Calculated formation energy, density and mean nearest-neighbour distance for crystals that contain tungsten

Below are 10 crystals that contain tungsten. For each one, the table shows the formation energy, density and mean nearest-neighbour distance that come out of our r2SCAN calculations in the unnamed code.

| crystal | structure | formation energy (eV/atom) | density (g/cm³) | mean nearest-neighbour distance (Å) |
|---|---|---|---|---|
| AlRuWC | P-6m2 | 0.0211 | 11.0 | 2.23 |
| Sr2CdWO6 | Imm2 | −2.5665 | 6.8 | 2.10 |
| TaNb2WO8 | P-1 | −2.5640 | 8.1 | 1.99 |
| Ta3WC4 | Pm-3m | −0.4811 | 14.7 | 2.22 |
| CoWSi4 | P4/mmm | −0.1700 | 7.0 | 2.34 |
| WMoO6 | Pmma | −2.1103 | 5.7 | 1.90 |
| ReW3 | P2/m | 0.0405 | 19.6 | 2.72 |
| HfTa2CrW2 | C2/m | 0.1422 | 15.5 | 2.71 |
| WMoSn2O10 | Pm | −1.7598 | 5.1 | 1.84 |
| WMo8 | I4/mmm | −0.0027 | 11.2 | 2.73 |

WMo8 has the largest mean nearest-neighbour distance in the table, 2.73 Å, and WMoSn2O10 has the smallest, 1.84 Å. Density and mean nearest-neighbour distance tend to move together here: a higher density usually comes with a larger mean nearest-neighbour distance. Ta3WC4 breaks this: its density is 14.7 g/cm³ against 7.0 g/cm³ for CoWSi4, so it has the higher density, yet its mean nearest-neighbour distance of 2.22 Å is smaller than the 2.34 Å of CoWSi4. Compare AlRuWC and WMo8. Their density is nearly equal (11.0 g/cm³ and 11.2 g/cm³), while their mean nearest-neighbour distance is clearly apart (2.23 Å and 2.73 Å).